Here are 6 crystals that contain bromine. For each one we give the bulk modulus, net spin moment per atom, Young's modulus and mean nearest-neighbour distance, calculated with rVV10 in the unnamed plane-wave code.

| crystal | structure | bulk modulus (GPa) | net moment per atom (μB) | Young's modulus (GPa) | mean nearest-neighbour distance (Å) |
|---|---|---|---|---|---|
| MnBr2 | R-3m | 23.7 | 0.000 | 27.91 | 2.70 |
| MgMnBr2Cl2 | C2/m | 22.8 | 0.833 | 28.36 | 2.60 |
| MnZnBr2Cl2 | C2/m | 24.7 | 0.833 | 28.06 | 2.56 |
| MnFePBr | Pmm2 | 42.6 | 0.965 | 55.92 | 2.34 |
| MnNiBr2Cl2 | C2/m | 26.3 | 1.167 | 31.02 | 2.52 |
| MnCoBr2Cl2 | C2/m | 24.0 | 1.324 | 28.50 | 2.54 |

In most cases a larger net spin moment per atom goes with a smaller mean nearest-neighbour distance. Take MnCoBr2Cl2 and MnFePBr. The net spin moment per atom of MnCoBr2Cl2 is larger, 1.324 μB against 0.965 μB. But its mean nearest-neighbour distance is larger, 2.54 Å against 2.34 Å. The net spin moment per atom spans a range from 0.000 μB for MnBr2 to 1.324 μB for MnCoBr2Cl2.